### Table of calculated volume per atom, formation energy and net spin moment per atom: crystals of space group P4/mmm

The following table gives the volume per atom, formation energy and net spin moment per atom of 12 crystals of space group P4/mmm, as calculated in VASP with PBEsol.

```
crystal	volume per atom (Å³)	formation energy (eV/atom)	net moment per atom (μB)
Sr2MnAlO6	10.8	-2.584	0.231
MnNi3	10.8	0.040	0.745
Ca2MgNiO6	10.9	-1.797	0.252
AlGaFe2Co4	11.1	-0.300	1.239
Ni4Cu5Pt	11.3	0.048	0.109
Mn6InSnC2	11.4	-0.084	0.744
Fe6NiPt	11.8	0.011	2.113
Sr2FeBiO6	13.5	-1.893	0.362
Ti4NiRh5	14.0	-0.650	0.020
Mn3NiP	14.3	0.370	1.830
EuSnSO2	16.9	-1.700	1.363
LaMnAl2	17.8	-0.177	0.332
```

There is no clear connection between the net spin moment per atom and the volume per atom of these crystals.